Listed here are the volume per atom and Fermi velocity of 6 crystals of space group I4/mmm that contain lead. Each value was computed with PBEsol in VASP.

| crystal | volume per atom (Å³) | mean Fermi velocity (×10⁵ m/s) |
|---|---|---|
| Cu3Pb | 14.84 | 8.9 |
| Re2Pb | 18.15 | 4.5 |
| Si2Pb | 20.48 | 10.9 |
| AgPb3 | 26.59 | 10.0 |
| CdPb2 | 27.29 | 10.5 |
| InPb2 | 28.63 | 11.9 |

At 11.9 ×10⁵ m/s, the Fermi velocity of InPb2 is the highest here. The Fermi velocity of Re2Pb, 4.5 ×10⁵ m/s, is the lowest. A larger volume per atom goes with a higher Fermi velocity in most cases here. Compare Re2Pb and Cu3Pb. The volume per atom is larger for Re2Pb (18.15 Å³) than for Cu3Pb (14.84 Å³). The Fermi velocity is lower for Re2Pb (4.5 ×10⁵ m/s) than for Cu3Pb (8.9 ×10⁵ m/s).